Ionisation energy, minimum direct gap and electron affinity of single layers

For 14 single layers, the ionisation energy, minimum direct gap and electron affinity were calculated with LDA using PySCF 2.15.1, and the results are given below. All structures used here had been relaxed beforehand with PBEsol.

```
crystal	ionisation energy (eV)	minimum direct gap (eV)	electron affinity (eV)
LiBiBr4	7.42	2.677	4.9
CdI2	6.48	2.639	4.1
PtS2	6.26	1.873	4.5
CdBi2S4	6.56	1.476	5.6
ZnBi2S4	6.42	1.409	5.3
PtTe2	4.92	1.118	4.1
ZrHfS4	6.73	1.026	5.7
GeSnBi4Te8	5.08	0.961	4.5
GeSnBi4Se8	5.50	0.918	5.1
BiSb3Te6	5.23	0.893	4.5
GeSnBi4S8	5.94	0.882	5.4
Ge4TeSe3	4.40	0.791	3.6
Sn4TeSe3	4.36	0.583	3.8
ZrHfSe4	5.71	0.356	5.4
```

Crystals with a higher ionisation energy mostly had a larger minimum direct gap as well. One exception was GeSnBi4S8: its ionisation energy was higher than that of PtTe2 (5.94 eV against 4.92 eV), yet its minimum direct gap was smaller (0.882 eV against 1.118 eV). ZrHfS4 also departed from the tendency when compared with PtS2. Its ionisation energy was higher (6.73 eV against 6.26 eV), but its minimum direct gap was smaller (1.026 eV against 1.873 eV). Although CdI2 and ZnBi2S4 were nearly matched in ionisation energy (6.48 eV against 6.42 eV), the minimum direct gap came out at 2.639 eV for CdI2 and 1.409 eV for ZnBi2S4. The mean minimum direct gap was 0.662 eV for the 4 crystals that contain selenium, and 1.495 eV for the rest.